# Computed effective electron mass and band gap of crystals that contain gallium

Here we list effective electron mass and band gap for 11 crystals that contain gallium. The calculations used PBE+D3(BJ) and were run in CP2K. Before these calculations, all structures had been relaxed with PBEsol. Mean atomic mass comes from the chemical formula, not from the calculations.

| crystal | structure | electron mass (mₑ) | band gap (eV) | mean atomic mass (u) |
|---|---|---|---|---|
| Ga3BP4 | P-43m | 0.29 | 1.19 | 43.0 |
| GaBTeO2 | Cc | 0.24 | 1.04 | 48.0 |
| AlGaAsP | Pmc2_1 | 0.23 | 1.13 | 50.7 |
| Zn2AlGa2InO8 | Pm | 0.23 | 1.50 | 38.6 |
| Zn2GaInO5 | P6_3/mmc | 0.19 | 1.27 | 43.9 |
| GaAl3As4 | Cc | 0.10 | 1.36 | 56.3 |
| Al6GaInAs8 | P1 | 0.10 | 1.26 | 59.1 |
| Al4Ga2Sb3As3 | Cm | 0.08 | 0.40 | 69.8 |
| Ga3In3AsP5 | Cm | 0.06 | 0.45 | 65.3 |
| Ga5As4P | R3m | 0.04 | 0.63 | 67.9 |
| AlGa8InAs10 | P-4 | 0.03 | 0.41 | 72.4 |

Crystals with a higher mean atomic mass mostly have a smaller effective electron mass. There are exceptions. One exception is GaBTeO2. It has a higher mean atomic mass than Zn2AlGa2InO8 (48.0 u against 38.6 u), but its effective electron mass is larger (0.24 mₑ against 0.23 mₑ).